**Surface energy, density of states near the Fermi level and work function of films with (110) faces**

Listed are 11 films with (110) faces and their surface energy, density of states near the Fermi level and work function. The calculations used PBE and were carried out in VASP.

```
crystal         crystal structure    film  surface energy (J/m²)  DOS within 0.2 eV of the Fermi level (states/eV per atom)  work function (eV)
LaNiSi(110)                I4_1md   4.4 Å                  1.120                                                      0.872                 3.0
Ta2VC3(110)                I4/mmm   4.4 Å                  1.631                                                      0.461                 3.5
TiMo4(110)                   I4/m   5.0 Å                  3.089                                                      0.966                 3.9
AlGaAu(110)          half-Heusler  10.8 Å                  0.895                                                      0.371                 4.5
Nb(110)                       bcc  11.7 Å                  2.084                                                      1.438                 4.5
FeCoNi2B2(110)               Fmm2   5.4 Å                  2.427                                                      0.873                 4.6
Al5Ni2Cu3(110)             P4/mmm   8.3 Å                  1.169                                                      0.366                 4.6
TiRe2Mo(110)              Heusler   8.8 Å                  2.994                                                      0.868                 4.7
AlGaCo2(110)               P4/mmm  10.1 Å                  1.760                                                      0.646                 4.8
CoNiW2(110)                  Pmmm   6.5 Å                  2.618                                                      1.166                 5.1
FeSbO4(110)                I4_1md   4.7 Å                  0.858                                                      0.213                 6.6
```

The work function and the density of states near the Fermi level show no clear relation in this table. The work function is largest for FeSbO4(110), at 6.6 eV, and smallest for LaNiSi(110), at 3.0 eV.